# Lanthanum vacancies: defect formation energy and maximum shift of a host atom

The table lists the defect formation energy and maximum shift of a host atom of 10 lanthanum vacancies. All values were calculated with PBE in GPAW.

| crystal | crystal structure | defect | defect formation energy (eV) | max. shift of a host atom (Å) |
|---|---|---|---|---|
| La2TiBiO6 | R3 | La vacancy (site 2 of 2), cell of 29 atoms | 3.9 | 1.436 |
| La5YO9 | P3m1 | La vacancy (site 4 of 5), cell of 44 atoms | 11.9 | 1.300 |
| LaIr2 | cubic Laves | La vacancy, cell of 23 atoms | 1.0 | 0.431 |
| LaAlSi | I4_1md | La vacancy, cell of 29 atoms | 4.1 | 0.372 |
| LaHg | CsCl type | La vacancy, cell of 31 atoms | 0.4 | 0.164 |
| La2SiGe | Amm2 | La vacancy (7-fold site), cell of 31 atoms | 2.8 | 0.142 |
| LaGa6Pd | P4/mmm | La vacancy, cell of 31 atoms | 3.4 | 0.093 |
| LaB4C2 | Amm2 | La vacancy, cell of 27 atoms | 1.2 | 0.089 |
| La2FeRuSi2 | P-4m2 | La vacancy, cell of 23 atoms | 2.9 | 0.059 |
| LaMn2Ge2 | I4/mmm | La vacancy, cell of 24 atoms | 3.9 | 0.048 |

Maximum shift of a host atom and defect formation energy show no clear relation in this table. The maximum shift of a host atom of the La vacancy in La2TiBiO6 is the largest in this set, at 1.436 Å. At the other end, the La vacancy in LaMn2Ge2 has a maximum shift of a host atom of 0.048 Å. Defect energies are given for neutral defects. The reference for exchanged atoms is the pure elements.